Table of band gaps for crystals that contain scandium

This table covers band gaps for 12 crystals that contain scandium. The numbers come from calculations. They were run in SIESTA with vdW-DF-cx. The crystal structures were relaxed beforehand with PBEsol. The mean atomic mass is not a calculated result. It follows from the formula.

```
crystal             band gap (eV)  mean atomic mass (u)
La2ScAlO6 (P4/mbm)           3.43                 44.58
Sc3InN4 (R-3m)               0.63                 38.21
ScP (rock salt)              0.00                 37.97
ScS (rock salt)              0.00                 38.51
Sc2AlN3 (C2/c)               0.48                 26.49
ScNi2Sn (Heusler)            0.00                 70.26
ScInN2 (C2/m)                1.46                 46.95
Sc3PbSe4 (Pm-3m)             0.00                 82.24
YSc3Al3N7 (R3m)              0.20                 28.77
Sc3GaN4 (Pmmm)               0.44                 32.58
LiScS2 (R-3m)                1.39                 29.00
Sr2ScBiO6 (C2/c)             1.78                 52.52
```

In this set, the band gap does not follow the mean atomic mass in any clear way.

A calculated result says nothing about synthesis. Some of these crystals have only been predicted.